## Calculated lattice parameter a, elastic constant C44, density and effective electron mass of crystals of space group P-3m1

Here we look at 9 crystals of space group P-3m1. For each one, the table gives the lattice parameter a, elastic constant C44, density and effective electron mass, calculated with LDA using CP2K 2026.2.

| crystal | a (Å) | C44 (GPa) | density (g/cm³) | electron mass (mₑ) |
|---|---|---|---|---|
| Sc2Se3 | 3.78 | 1 | 4.69 | 0.50 |
| Al2Cd2Se5 | 3.91 | 14 | 5.26 | 0.12 |
| KTlBr2 | 4.44 | 16 | 5.00 | 0.34 |
| CdH2O2 | 3.48 | 22 | 5.23 | 0.30 |
| SiGe | 3.86 | 47 | 4.06 | 0.22 |
| Y2InN3 | 3.38 | 86 | 6.90 | 0.40 |
| Ga2InBiO6 | 3.41 | 93 | 7.57 | 0.24 |
| ScGa2InO6 | 3.29 | 103 | 5.94 | 0.31 |
| Sc2InN3 | 3.20 | 107 | 6.00 | 0.50 |

Crystals with a larger lattice parameter a mostly have a lower elastic constant C44. Here is one case that does not fit: the lattice parameter a is 4.44 Å for KTlBr2 and 3.78 Å for Sc2Se3, while the elastic constant C44 is 16 GPa for KTlBr2 and 1 GPa for Sc2Se3, so KTlBr2 has the higher elastic constant C44 of the two. The crystals that contain indium, 4 in all, have a mean elastic constant C44 of 97 GPa, while the other crystals have a mean of 20 GPa. The elastic constant C44 runs from 1 GPa for Sc2Se3 up to 107 GPa for Sc2InN3.